## Computed distance to the site's neighbours, gap between filled and empty levels and maximum atomic spin moment of selected point defects in crystals that contain zirconium

For 6 point defects in crystals that contain zirconium, the distance to the site's neighbours, gap between filled and empty levels and maximum atomic spin moment were calculated with PBEsol using the unnamed code, and the results are given below.

| crystal | crystal structure | defect | mean distance to neighbours (Å) | gap between filled and empty levels (eV) | max. spin moment of an atom (μB) |
|---|---|---|---|---|---|
| Mg2ZrO4 | I-42d | 3.12% N | 2.06 | 1.187 | 0.6 |
| Zr2WMoO10 | Cm | 5% N | 1.83 | 0.495 | 0.4 |
| ZrO2 | P2_1/c | Ru-doped, cell of 24 atoms | 2.13 | 0.029 | 1.2 |
| SrZrO3 | Pnma | In-doped, cell of 40 atoms | 2.15 | 0.000 | 0.1 |
| Ba2ZrTiO6 | Pmm2 | V-doped, cell of 40 atoms | 1.94 | 0.161 | 0.7 |
| ZrSiO4 | I4_1/a | 12.5% N | 1.74 | 0.796 | 0.5 |

- In-doped SrZrO3 has the largest distance to the site's neighbours in the table, 2.15 Å, and ZrSiO4 with 12.5% N has the smallest, 1.74 Å.
- Crystals with a larger gap between filled and empty levels mostly have a smaller distance to the site's neighbours.
- Mg2ZrO4 with 3.12% N and Zr2WMoO10 with 5% N break the pattern. The gap between filled and empty levels is 1.187 eV for Mg2ZrO4 with 3.12% N and 0.495 eV for Zr2WMoO10 with 5% N, yet the distance to the site's neighbours of Mg2ZrO4 with 3.12% N, 2.06 Å, is larger than the 1.83 Å of Zr2WMoO10 with 5% N.